**Transverse speed of sound, volume per atom and lattice parameter b in a set of crystals of space group Pm that contain tellurium**

For this report, the transverse speed of sound, volume per atom and lattice parameter b of 8 crystals of space group Pm that contain tellurium were calculated with PET-OMat-S+D3(BJ) using UPET, and the results are collected in the following table.

```
crystal      transverse speed of sound (km/s)  volume per atom (Å³)   b (Å)
Zn2TeSe                                 2.100                  25.3  4.1612
Zn3Cd3Te4S2                             1.785                  28.1  4.2717
Bi3As5Te6                               1.728                  28.5  4.1577
Cd4TeSe2S                               1.601                  29.2  4.3502
Mg3Cd3Te4S2                             1.685                  30.1  4.3971
Cd4Te2SeS                               1.473                  30.7  4.4182
Cd3Hg3Te4S2                             1.383                  31.7  4.4728
BiSb3Te6                                1.523                  32.4  4.3192
```

Crystals with a higher transverse speed of sound tend to have a smaller lattice parameter b, although this is a general tendency and not a strict rule. When Mg3Cd3Te4S2 and BiSb3Te6 are compared, the tendency is reversed: Mg3Cd3Te4S2 has the higher transverse speed of sound, 1.685 km/s against 1.523 km/s, yet its lattice parameter b is larger, 4.3971 Å against 4.3192 Å.

A mean lattice parameter b of 4.3820 Å is found for the 5 crystals that contain sulfur, against 4.2127 Å for all the others. The lattice parameter b ranges from 4.1577 Å for Bi3As5Te6, which has the smallest lattice parameter b, up to 4.4728 Å for Cd3Hg3Te4S2, which has the largest lattice parameter b.

This type of calculation does not reveal whether each of these crystals can be made, and some of them have only been proposed on paper.